Using the unnamed code, the maximum shift of a host atom and defect formation energy of the 10 point defects in crystals that contain germanium collected in this table were computed with r2SCAN.

```
crystal	crystal structure	defect	max. shift of a host atom (Å)	defect formation energy (eV)
HfNiGe	half-Heusler	Ni interstitial, cell of 25 atoms	0.1	1.10
TiPtGe	half-Heusler	Ti interstitial, cell of 49 atoms	0.1	1.26
Si4Ge5Sn	I-4m2	Si interstitial, cell of 31 atoms	0.2	4.30
Pd5GeSn	P4/mmm	Pd vacancy (12-fold site), cell of 27 atoms	0.0	1.17
Ge2Sn3C	P3m1	Sn vacancy (next to 1 C), cell of 23 atoms	0.6	2.52
Hf3Ge2	P4/mbm	Hf interstitial, cell of 41 atoms	0.7	6.42
Ge	P6_3/mmc	Ge interstitial, cell of 49 atoms	0.1	3.82
Mg2Zn2SiGeS8	C2/m	S vacancy (next to 1 Mg, 1 Si and 2 Zn), cell of 27 atoms	1.7	1.60
Si4GeSnC4	Cm	C interstitial, cell of 31 atoms	0.4	3.07
Si4Ge3C	Cm	Cu interstitial, cell of 33 atoms	1.4	0.54
```

- Comparing the maximum shift of a host atom with the defect formation energy across the table reveals no systematic trend.
- The 4 crystals that contain silicon have a mean maximum shift of a host atom of 0.9 Å, compared with 0.3 Å for the rest.
- The smallest maximum shift of a host atom is found for the Pd vacancy in Pd5GeSn (0.0 Å), the largest maximum shift of a host atom for the S vacancy in Mg2Zn2SiGeS8 (1.7 Å).

Only neutral defects are considered here, and the atoms involved are exchanged with the pure elements.